The values of mean nearest-neighbour distance, density and formation energy shown here for 18 crystals that contain germanium were obtained from calculations with PET-OMat-S, run in UPET.

<table>
<tr><th>crystal</th><th>mean nearest-neighbour distance (Å)</th><th>density (g/cm³)</th><th>formation energy (eV/atom)</th></tr>
<tr><td>Ge3C2 (Imm2)</td><td>2.050</td><td>5.752</td><td>0.4711</td></tr>
<tr><td>CuGe2 (I4/mmm)</td><td>2.624</td><td>6.846</td><td>0.2748</td></tr>
<tr><td>Si4Ge6SnPb (C2)</td><td>2.488</td><td>4.854</td><td>0.1258</td></tr>
<tr><td>Si2Ge5Sn5 (Cm)</td><td>2.549</td><td>4.991</td><td>0.0802</td></tr>
<tr><td>Si5Ge8Sn3 (Cm)</td><td>2.465</td><td>4.542</td><td>0.0599</td></tr>
<tr><td>PdGe (zinc blende)</td><td>2.445</td><td>6.604</td><td>-0.0206</td></tr>
<tr><td>Co2NiGe (Heusler)</td><td>2.453</td><td>9.108</td><td>-0.0945</td></tr>
<tr><td>Ge3Te2Se (C2/m)</td><td>2.900</td><td>5.965</td><td>-0.1101</td></tr>
<tr><td>HfW2Si3Ge3 (I4mm)</td><td>2.675</td><td>10.221</td><td>-0.1634</td></tr>
<tr><td>Ni4Pd3SiGe4 (I4mm)</td><td>2.434</td><td>8.569</td><td>-0.3025</td></tr>
<tr><td>MgZnGeSnN4 (P1)</td><td>1.977</td><td>5.373</td><td>-0.3071</td></tr>
<tr><td>ZrTaGe2 (Immm)</td><td>2.690</td><td>9.533</td><td>-0.3292</td></tr>
<tr><td>VPtSiGe (Pm)</td><td>2.486</td><td>9.389</td><td>-0.3837</td></tr>
<tr><td>Ni3PdPt2SiGe2 (Pm)</td><td>2.377</td><td>11.367</td><td>-0.4447</td></tr>
<tr><td>Ge2SiN4 (P2_1/m)</td><td>1.788</td><td>4.544</td><td>-0.4477</td></tr>
<tr><td>LaAlGe (P4/nmm)</td><td>2.892</td><td>5.667</td><td>-0.5041</td></tr>
<tr><td>Zr4Pd3PtSi2Ge2 (Pm)</td><td>2.610</td><td>8.806</td><td>-0.9925</td></tr>
<tr><td>CsGeI2Br (C2)</td><td>3.127</td><td>4.381</td><td>-1.0042</td></tr>
</table>

The formation energy and the mean nearest-neighbour distance vary largely independently of one another across the table. Ni3PdPt2SiGe2 and Ge2SiN4 have nearly the same formation energy (-0.4447 eV/atom and -0.4477 eV/atom), yet their mean nearest-neighbour distances differ clearly: 2.377 Å and 1.788 Å. The mean nearest-neighbour distance ranges from 1.788 Å for Ge2SiN4 to 3.127 Å for CsGeI2Br.